We calculated the density and volume per atom for 14 crystals of 5 elements with SevenNet-l3i5 in SevenNet 0.13.0, and the results are listed below. One column is different from the rest: the mean atomic mass follows from the formula and is not a calculated result.

| crystal | structure | density (g/cm³) | volume per atom (Å³) | mean atomic mass (u) |
|---|---|---|---|---|
| HfAg4SnPb2Se8 | C2 | 5.89 | 31.30 | 110.9 |
| Cd2Ge2Bi2AsP | C2 | 6.14 | 30.20 | 111.7 |
| LaCeTa2SeS | P4mm | 8.27 | 25.17 | 125.3 |
| ZnAu2GeSe2S2 | Fmm2 | 6.55 | 23.89 | 94.3 |
| Ta2Nb2SbAs4P3 | Cm | 8.16 | 18.02 | 88.5 |
| BaSrPrSbO6 | F-43m | 5.97 | 16.22 | 58.4 |
| Ba3ZrNbSnO9 | Amm2 | 6.36 | 14.94 | 57.3 |
| BiSbAsPO8 | Pm | 5.23 | 14.94 | 47.1 |
| BaCaZrHfO6 | Pmmm | 6.17 | 14.61 | 54.3 |
| BaSr2MgGe2O8 | P-3m1 | 5.02 | 14.41 | 43.6 |
| KNaLa2Sn4O12 | Pmm2 | 6.16 | 13.58 | 50.3 |
| HfTiVWO8 | P2 | 6.29 | 12.97 | 49.1 |
| SrCaScRuO6 | R3 | 4.81 | 12.76 | 37.0 |
| Mg2AlGaIn2O8 | Pm | 5.05 | 11.81 | 35.9 |

Crystals with a larger volume per atom mostly have a higher mean atomic mass as well. HfAg4SnPb2Se8 and LaCeTa2SeS go against this. With 31.30 Å³, HfAg4SnPb2Se8 has the larger volume per atom (for LaCeTa2SeS it is 25.17 Å³), but the mean atomic mass of HfAg4SnPb2Se8, 110.9 u, is lower than that of LaCeTa2SeS, 125.3 u.